The table below lists the density and minimum direct gap of 20 crystals of space group Pm, all calculated with rev-vdW-DF2 in VASP 6.6.1.

| crystal | density (g/cm³) | minimum direct gap (eV) |
|---|---|---|
| W4Se5S3 | 8.66 | 1.208 |
| WMoTe3Se | 8.44 | 0.860 |
| W2Mo2TeSe7 | 8.08 | 1.198 |
| WMo3Te4Se4 | 7.81 | 0.911 |
| SnPb7Se6S2 | 7.67 | 0.182 |
| Hf2Se3S | 7.17 | 0.616 |
| MoTeS | 6.50 | 0.667 |
| CdSnO2 | 6.08 | 1.518 |
| Ge3PbSe3S | 5.98 | 0.810 |
| GeSnSe2 | 5.68 | 0.615 |
| Ge5Sn3TeSe7 | 5.68 | 0.570 |
| Ge7SnTe3Se5 | 5.66 | 0.600 |
| GaIn3Se4 | 5.31 | 0.167 |
| WSiSb2O8 | 5.18 | 2.187 |
| Ge5Sn3Se4S4 | 5.11 | 0.918 |
| Ge3SnSe2S2 | 5.01 | 1.008 |
| Mg2ZnSn3O6 | 4.87 | 1.648 |
| ZrHfSn2S8 | 4.64 | 1.184 |
| Ge3SnAsS2Cl | 4.50 | 0.636 |
| MoSiAs2O8 | 3.80 | 1.647 |

Set against each other, the density and the minimum direct gap of these crystals show no clear connection. The density of WSiSb2O8 and of Ge5Sn3Se4S4 is nearly identical, at 5.18 g/cm³ and 5.11 g/cm³, yet the minimum direct gap is 2.187 eV for WSiSb2O8 and 0.918 eV for Ge5Sn3Se4S4. The density ranges from 3.80 g/cm³ for MoSiAs2O8 up to 8.66 g/cm³ for W4Se5S3.